### Computed bulk modulus, minimum optical phonon frequency and mean nearest-neighbour distance for crystals of space group Fmmm

Listed here are 9 crystals of space group Fmmm together with their bulk modulus, minimum optical phonon frequency and mean nearest-neighbour distance. All values were obtained from SevenNet-l3i5 calculations carried out in SevenNet.

```
crystal,bulk modulus (GPa),min. optical phonon at Γ (cm⁻¹),mean nearest-neighbour distance (Å)
Ta2VSi6,233.37,68.6,2.6263
Ti2VSi6,138.62,50.7,2.5700
VMo2Si6,201.12,81.2,2.5903
TaW6,292.53,35.3,2.7516
TiMo6,238.63,33.7,2.7189
Ta3Mo2,212.93,50.0,2.7519
HfTaSi,179.89,85.0,2.6663
CoNiB,244.84,89.2,2.1264
NbReB,315.08,94.5,2.4011
```

No clear relation between the minimum optical phonon frequency and the bulk modulus is apparent in this table. The bulk modulus of Ti2VSi6 is 138.62 GPa, that of Ta3Mo2 is 212.93 GPa, even though their minimum optical phonon frequency is nearly identical (50.7 cm⁻¹ and 50.0 cm⁻¹).